## Table: net spin moments per atom, crystals that contain manganese

Calculated net spin moments per atom for 10 crystals that contain manganese (r2SCAN, VASP). Structures were relaxed beforehand with PBE. The column of mean atomic mass was worked out from the formulae, not calculated.

\begin{tabular}{lrrr}
\hline
crystal & structure & mean atomic mass (u) & net moment per atom (μB) \\
\hline
NbMnFe4 & P-6m2 & 62 & 1.93 \\
Mn5NiGeSn & Amm2 & 66 & 1.91 \\
Mn3GaN & Pm-3m & 50 & 1.75 \\
MnPtSb & half-Heusler & 124 & 1.39 \\
MnNi2Sn & Heusler & 73 & 1.11 \\
MgMnGe & P4/nmm & 51 & 1.04 \\
Li2MnCr3O8 & P6\_3mc & 25 & 0.79 \\
Mg2MnB6 & C2/m & 19 & 0.37 \\
BaHfMn2O6 & R3 & 52 & 0.20 \\
Mn6TeSe5 & R32 & 71 & 0.00 \\
\hline
\end{tabular}

Plotted against the mean atomic mass, the net spin moment per atom would show no clear pattern for these entries. Of all entries, NbMnFe4 shows the largest net spin moment per atom (1.93 μB) and Mn6TeSe5 the smallest (0.00 μB).